Maximum shift of a host atom and maximum gap near the Fermi level of point defects in crystals that contain bismuth

The table contains 11 point defects in crystals that contain bismuth together with their maximum shift of a host atom and maximum gap near the Fermi level, which were calculated with PBEsol in VASP.

| crystal | crystal structure | defect | max. shift of a host atom (Å) | max. gap near the Fermi level (eV) |
|---|---|---|---|---|
| CaMg2Bi2 | P-3m1 | Bi-on-Mg antisite, cell of 30 atoms | 0.248 | 0.2 |
| Bi4P2Te5Se | P3m1 | Bi vacancy (site 2 of 4), cell of 35 atoms | 0.184 | 0.2 |
| Bi3SbTe6 | – | Te-on-Bi antisite (site 3 of 3), sheet, cell of 20 atoms | 0.420 | 0.3 |
| BiSb3Te6 | – | Te vacancy (site 6 of 6), sheet, cell of 19 atoms | 0.202 | 0.3 |
| BiSb3Te3Se3 | – | Se-on-Te antisite (site 3 of 3), sheet, cell of 20 atoms | 0.039 | 0.4 |
| TlBiTeSe | R3m | Bi vacancy, cell of 27 atoms | 0.216 | 0.5 |
| BiSbTe2S | – | Sb-on-Te antisite (next to 1 Bi and 2 Sb), sheet, cell of 20 atoms | 0.170 | 0.6 |
| Bi2Te2Se | – | Bi-on-Te antisite, sheet, cell of 35 atoms | 0.081 | 0.8 |
| BiSbSe3 | – | Sb vacancy, sheet, cell of 34 atoms | 0.186 | 0.8 |
| InBiO3 | R32 | In vacancy, cell of 29 atoms | 0.453 | 1.0 |
| NaSn2BiO6 | R3 | Li interstitial, cell of 31 atoms | 1.039 | 2.0 |

The maximum shift of a host atom ranged from 0.039 Å for the Se-on-Te antisite in BiSb3Te3Se3 to 1.039 Å for the Li interstitial in NaSn2BiO6. Within this set of crystals, maximum shift of a host atom and maximum gap near the Fermi level showed no clear connection.